The following 11 crystals that contain barium were calculated with PET-OMAD-S in UPET 0.3.1, and the table reports their formation energy and Grüneisen parameter.

| crystal | formation energy (eV/atom) | Grüneisen parameter at 300 K |
|---|---|---|
| Ba2Mg4Bi3As (Cm) | -0.70 | 1.3 |
| Ba3SrBr2N2 (Pm) | -1.33 | 1.5 |
| BaPdAs (P-6m2) | -0.91 | 1.9 |
| BaSr2Hg3 (P-3m1) | -0.56 | 1.7 |
| BaSn (Cmcm) | -0.73 | 1.2 |
| Ba3Sr (Fm-3m) | 0.00 | 0.3 |
| BaAl4 (I4/mmm) | -0.22 | 1.7 |
| Ba2Mg4SbAs3 (Cm) | -0.89 | 1.3 |
| BaSrCd4As4 (C2/m) | -0.62 | 1.5 |
| BaCa3S4 (Pm-3m) | -2.09 | 1.6 |
| BaAgAs (P6_3/mmc) | -0.77 | 1.6 |

The Grüneisen parameters range from 0.3 for Ba3Sr to 1.9 for BaPdAs. Within this table, knowing the formation energy of a crystal gives little indication of its Grüneisen parameter.